### Calculated substitution energy, distance to the site's neighbours and change in volume per atom of point defects in crystals that contain selenium

The table below gives the substitution energy, distance to the site's neighbours and change in volume per atom for 12 point defects in crystals that contain selenium. All values were obtained from rev-vdW-DF2 calculations carried out in VASP.

```
crystal,crystal structure,defect,substitution energy (eV),mean distance to neighbours (Å),change in volume (%)
Pt4Se5S3,P3m1,"P-doped, cell of 36 atoms",0.1,2.41,-0.7
NbMoTe2Se2,P-6m2,"Fe-doped, cell of 24 atoms",1.8,2.49,-1.3
HgSe,P3_221,"Ge-doped, cell of 24 atoms",1.5,2.58,-0.8
PtSe2,CdI2 type,"Nb-doped, cell of 27 atoms",-0.4,2.62,2.2
TiSe2,CdI2 type,"Zr-doped, cell of 27 atoms",-0.4,2.66,2.1
WMoTeSe3,P3m1,"Ta-doped, cell of 24 atoms",-0.6,2.66,0.6
TaWTe2Se2,P-6m2,"V-doped, cell of 24 atoms",-0.5,2.67,0.2
ZrSnSe2S2,P3m1,"As-doped, cell of 24 atoms",2.5,2.69,-1.5
Sn2SeS3,P3m1,"As-doped, cell of 36 atoms",2.0,2.71,-0.4
ZrPtSe2S2,P3m1,"Y-doped, cell of 24 atoms",-0.1,2.73,-0.9
ZrHfTe2Se2,P-3m1,"Ti-doped, cell of 24 atoms",0.3,2.80,-1.3
GeBi4Se7,P-3m1,"Zn-doped, cell of 36 atoms",0.6,3.04,-1.9
```

Of all entries, the change in volume per atom is largest for Nb-doped PtSe2, at 2.2 %, and smallest for Zn-doped GeBi4Se7, at -1.9 %. In general, the change in volume per atom decreases as the substitution energy increases, so that a higher substitution energy mostly goes with a smaller change in volume per atom. Comparing As-doped Sn2SeS3 and Ti-doped ZrHfTe2Se2 shows a deviation from this behaviour, since As-doped Sn2SeS3 combines a higher substitution energy (2.0 eV against 0.3 eV) with a change in volume per atom that is larger (-0.4 % against -1.3 %). The 3 crystals that contain zirconium have a mean change in volume per atom of -1.2 %, compared with 0.0 % for the remaining crystals.

The defects were treated as neutral, and their energies are referenced to atoms exchanged with the pure elements.